Formation energy, maximum atomic spin moment and volume per atom of selected crystals of space group Fmmm

The table below lists formation energy, maximum atomic spin moment and volume per atom for 8 crystals of space group Fmmm, calculated with PBE+U in VASP. Unlike the other columns, mean atomic mass follows from the formula and was not calculated.

\begin{tabular}{lrrrr}
\hline
crystal & formation energy (eV/atom) & max. spin moment of an atom (μB) & volume per atom (Å³) & mean atomic mass (u) \\
\hline
Gd2Rh5C4 & 0.08 & 7.00 & 13.4 & 79.74 \\
SrGd2Rh8B6 & -0.64 & 6.93 & 13.8 & 75.90 \\
Ba4In2Co2O9 & -2.31 & 2.51 & 17.1 & 61.22 \\
Sr2GaFeO5 & -2.56 & 4.21 & 14.1 & 42.31 \\
Sr4La2Mn6O13 & -2.61 & 4.39 & 15.4 & 46.64 \\
CsNa2Co2F7 & -2.63 & 2.76 & 14.7 & 35.81 \\
Cs3Co2F7 & -2.67 & 2.78 & 18.1 & 54.13 \\
CsK2Co2F7 & -2.70 & 2.77 & 16.1 & 38.50 \\
\hline
\end{tabular}

Formation energy tends to follow mean atomic mass: the entries with a higher mean atomic mass mostly show a higher formation energy. Cs3Co2F7 goes against this: its mean atomic mass is higher than that of Sr2GaFeO5 (54.13 u against 42.31 u), yet its formation energy is lower (−2.67 eV/atom against −2.56 eV/atom). For the 4 entries that contain cobalt, the average formation energy comes to −2.58 eV/atom, and for the remainder to −1.43 eV/atom.